## Crystals of space group P2_1/m that contain tellurium: lattice parameter a and lattice parameter b

Here we look at 7 crystals of space group P2_1/m that contain tellurium. For each of them the table gives the lattice parameter a and lattice parameter b, calculated with LDA in CP2K.

```
crystal     a (Å)  b (Å)
InSbTe2Se  7.2168   4.15
SbAsTe2Se  7.0365   4.05
ScSbTe2Se  7.2735   4.01
BiSbTe2Se  7.3333   4.23
SnBiSbTe4  7.5431   4.34
MoTe2      6.2815   3.48
Mo2Te3Se   5.9693   3.45
```

- Crystals with a larger lattice parameter b tend to have a larger lattice parameter a as well.
- The tendency is not without exceptions. Compare InSbTe2Se with ScSbTe2Se: the lattice parameter b of InSbTe2Se, 4.15 Å, is larger than the 4.01 Å of ScSbTe2Se, and yet the lattice parameter a of InSbTe2Se, 7.2168 Å, is smaller than that of ScSbTe2Se, 7.2735 Å.
- Among the crystals in the table, SnBiSbTe4 has the largest lattice parameter a (7.5431 Å), and Mo2Te3Se has the smallest lattice parameter a (5.9693 Å).